# Calculated elastic constant C13 and lattice parameter a for crystals of space group R3

What you see in the table are the elastic constant C13 and lattice parameter a of 6 crystals of space group R3, calculated with PBE+D3(BJ) using Quantum ESPRESSO 7.5.

```
crystal   C13 (GPa)   a (Å)
Sn3Se4S2         18  6.5561
CdGeBr6           5  6.6762
CdSnBr6           5  6.7937
SnPbCl6           6  6.9292
SnPbBr6           6  7.2081
SnPbI6            8  7.5571
```

Knowing the elastic constant C13 of a crystal here doesn't let you guess its lattice parameter a. There is no clear pattern between them. Of all the crystals here, SnPbI6 has the largest lattice parameter a, at 7.5571 Å, and Sn3Se4S2 has the smallest, at 6.5561 Å. The 3 crystals that contain lead have a mean lattice parameter a of 7.2315 Å. For the rest, the mean is 6.6753 Å.